## Crystals that contain silver: band gaps

Here you find calculated band gaps for 6 crystals that contain silver. The method is PBE+D3, and the program is GPAW. Structure relaxation was a separate step. It used another method, r2SCAN. The mean atomic mass is taken from the formula. It is not a result of the calculations.

| crystal | structure | band gap (eV) | mean atomic mass (u) |
|---|---|---|---|
| LiAgCl2 | R-3m | 2.5 | 46.4 |
| AgGaS2 | I-42d | 1.1 | 60.4 |
| CaAg | Cmcm | 0.0 | 74.0 |
| GaInAg2Se4 | I-4 | 0.2 | 89.5 |
| In3CuAg2Sn2 | Pm | 0.0 | 107.6 |
| In3Ag3Bi2 | Pm | 0.0 | 135.8 |

As a rule, a larger band gap comes with a lower mean atomic mass. There may be exceptions. Compare GaInAg2Se4 (band gap 0.2 eV, mean atomic mass 89.5 u) with CaAg (band gap 0.0 eV, mean atomic mass 74.0 u). GaInAg2Se4 has the larger band gap, yet the higher mean atomic mass. The mean band gap is 0.1 eV for the 3 crystals that contain indium. It is 1.2 eV for the remaining crystals.